The table summarizes the band gaps computed for 7 crystals that contain tellurium, using the PW91 method as implemented in VASP. The crystal structures had been relaxed beforehand with PBEsol. The values of the mean atomic mass are derived from the composition alone and are not results of the calculations.

| crystal | mean atomic mass (u) | band gap (eV) |
|---|---|---|
| CaTeO4 (P6_222) | 38.61 | 2.431 |
| Cs2KTeH (P4/mmm) | 86.71 | 1.624 |
| PdPtTeSeS2 (P1) | 95.37 | 0.883 |
| CuBiTeSe (R3m) | 119.77 | 0.284 |
| TeSe (P4/mmm) | 103.29 | 0.000 |
| Sn2TeS (R-3m) | 99.27 | 0.000 |
| GeBiTe2 (C2/m) | 134.20 | 0.000 |

As a general tendency, crystals whose mean atomic mass is higher have a smaller band gap. This tendency is not followed by CuBiTeSe and Sn2TeS. Although the mean atomic mass of CuBiTeSe is higher (119.77 u against 99.27 u), its band gap of 0.284 eV is larger than the 0.000 eV of Sn2TeS. The synthesisability of these crystals is not addressed by calculations of this type, and a number of them are purely hypothetical.